On the lattice parameter c and maximum zone-centre phonon frequency without LO shift of crystals of space group Cmmm that contain carbon

The table below lists the lattice parameter c and maximum zone-centre phonon frequency without LO shift of 6 crystals of space group Cmmm that contain carbon, which I calculated with SevenNet-l3i5 in SevenNet.

```
crystal    c (Å)  max. phonon at Γ, no LO shift (cm⁻¹)
Ti3CrC2N2  3.032                                   670
ZrTi2C     3.110                                   678
Ta3VC4     3.132                                   674
Ta3NbC4    3.173                                   638
Hf2Ti2CN   3.191                                   523
Hf4CN      3.275                                   424
```

At one end of the range in lattice parameter c stands Hf4CN with 3.275 Å, at the other Ti3CrC2N2 with 3.032 Å. Where the maximum zone-centre phonon frequency without LO shift is higher, the lattice parameter c is mostly smaller. I would point to ZrTi2C and Ti3CrC2N2 as a case that goes against this. Although ZrTi2C has the higher maximum zone-centre phonon frequency without LO shift (678 cm⁻¹, compared with 670 cm⁻¹), its lattice parameter c (3.110 Å) is larger than that of Ti3CrC2N2 (3.032 Å).